**Films that contain ruthenium, with calculated surface energy, mean nearest-neighbour distance and density of states near the Fermi level**

The table lists surface energy, mean nearest-neighbour distance and density of states near the Fermi level for 14 films that contain ruthenium. All values were calculated with PBEsol in the unnamed code.

```
crystal            crystal structure    film  surface energy (J/m²)  mean nearest-neighbour distance (Å)  DOS within 0.2 eV of the Fermi level (states/eV per atom)
Rh2Ru5(100)                     C2/m   8.8 Å                  3.089                               2.5612                                                      1.269
RuB2(100)                       Pmmn   7.1 Å                  2.947                               1.8806                                                      0.294
Ru2Si(100)                      Pnma  10.5 Å                  2.861                               2.4375                                                      0.856
CoRu3Mo3(11-20)                  R3m   5.4 Å                  2.830                               2.5120                                                      1.243
IrRu(100)                       C2/m  13.2 Å                  2.776                               2.6340                                                      1.057
CoNiRu2(110)                    Pmmm   8.4 Å                  2.505                               2.4806                                                      1.382
Al4Co3Ni2Ru3(100)               P2/m  12.1 Å                  2.351                               2.4427                                                      1.000
ZrRu(110)                  CsCl type  13.7 Å                  2.320                               2.7383                                                      0.605
ZrRuAs(10-10)                  P-62m  17.0 Å                  2.311                               2.5731                                                      0.661
Al5Ni2PtRu2(110)              P4/mmm   6.4 Å                  1.902                               2.4856                                                      0.515
CaRu4Sn6(001)                  I-42m   9.8 Å                  1.537                               2.6570                                                      0.799
NiPd2RuGe2(001)                P-4m2  19.2 Å                  1.395                               2.4535                                                      0.858
PdRuGe2(100)                    P2_1   9.7 Å                  1.110                               2.5029                                                      0.336
RuO3(11-20)                   P6_322  11.8 Å                  0.760                               1.8224                                                      0.473
```

For mean nearest-neighbour distance, the top value is 2.7383 Å, for ZrRu(110). The bottom value is 1.8224 Å, for RuO3(11-20). Sorting by mean nearest-neighbour distance does not put the density of states near the Fermi level in any clear order. For CoRu3Mo3(11-20) and Al5Ni2PtRu2(110), the mean nearest-neighbour distance is close (2.5120 Å, 2.4856 Å). The density of states near the Fermi level is 1.243 states/eV per atom for CoRu3Mo3(11-20) and 0.515 states/eV per atom for Al5Ni2PtRu2(110).